For 11 films with (110) faces, we calculated the surface energy and mean nearest-neighbour distance with SevenNet-l3i5+D3(BJ) as implemented in SevenNet.

| crystal | crystal structure | film | surface energy (J/m²) | mean nearest-neighbour distance (Å) |
|---|---|---|---|---|
| RbBr(110) | rock salt | 7.4 Å | 0.276 | 3.4401 |
| Na3Bi(110) | Fm-3m | 13.4 Å | 0.444 | 3.1689 |
| CaSe(110) | rock salt | 10.5 Å | 1.042 | 2.8862 |
| NbBiTe4(110) | Imma | 5.7 Å | 0.352 | 2.7345 |
| ZrPtSn(110) | half-Heusler | 13.6 Å | 1.709 | 2.7176 |
| AlSb(110) | zinc blende | 8.7 Å | 0.680 | 2.6462 |
| NaF(110) | rock salt | 9.8 Å | 0.884 | 2.2674 |
| ZrHfO4(110) | I4_1/a | 5.4 Å | 1.880 | 2.0684 |
| Ca2Ti2MnO8(110) | C2/m | 10.4 Å | 1.135 | 1.9368 |
| AlN(110) | zinc blende | 6.2 Å | 2.693 | 1.8302 |
| In2Si2O7(110) | C2/m | 5.2 Å | 1.074 | 1.7321 |

Across the table, the mean nearest-neighbour distance spans from 1.7321 Å for In2Si2O7(110) up to 3.4401 Å for RbBr(110). Crystals with a higher surface energy tend to have a smaller mean nearest-neighbour distance. The tendency does not hold for ZrHfO4(110) and In2Si2O7(110). Although ZrHfO4(110) has a higher surface energy, 1.880 J/m² compared with 1.074 J/m², its mean nearest-neighbour distance of 2.0684 Å is larger than the 1.7321 Å of In2Si2O7(110).